Calculations with LDA, performed in CP2K, provide the band gaps of the 13 crystals of space group Cmc2_1 shown below. Structural relaxation preceded the calculations and was carried out with PBEsol. The chemical formula fixes the mean atomic mass, so this quantity requires no calculation.

```
crystal    band gap (eV)  mean atomic mass (u)
NiAs                0.00                 66.81
Ag2GeS3             0.26                 64.09
La2ZrTiO7           2.95                 48.08
MnS                 1.30                 43.50
Ge3N2O3             1.23                 36.74
YAl2N3              2.14                 30.82
Ti2N2O              2.00                 27.95
Ti3N2O3             1.71                 27.45
Sc2AlN3             0.68                 26.49
ScAl2N3             2.80                 23.49
Si2N2O              5.67                 20.04
Si3N2O3             2.82                 20.03
AlB2N3              4.95                 15.10
```

The largest band gap belongs to Si2N2O (5.67 eV), the smallest to NiAs (0.00 eV). As a rule, though with some exceptions, the band gap is smaller for crystals whose mean atomic mass is higher.

The tendency does not hold for La2ZrTiO7 and Sc2AlN3: La2ZrTiO7 has the higher mean atomic mass of the two, 48.08 u against 26.49 u, but its band gap, 2.95 eV, is larger than that of Sc2AlN3, 0.68 eV. A similar mean atomic mass, 20.04 u for Si2N2O and 20.03 u for Si3N2O3, does not imply a similar band gap here, since the values are 5.67 eV and 2.82 eV. Calculations with LDA generally underestimate band gaps compared with measurement.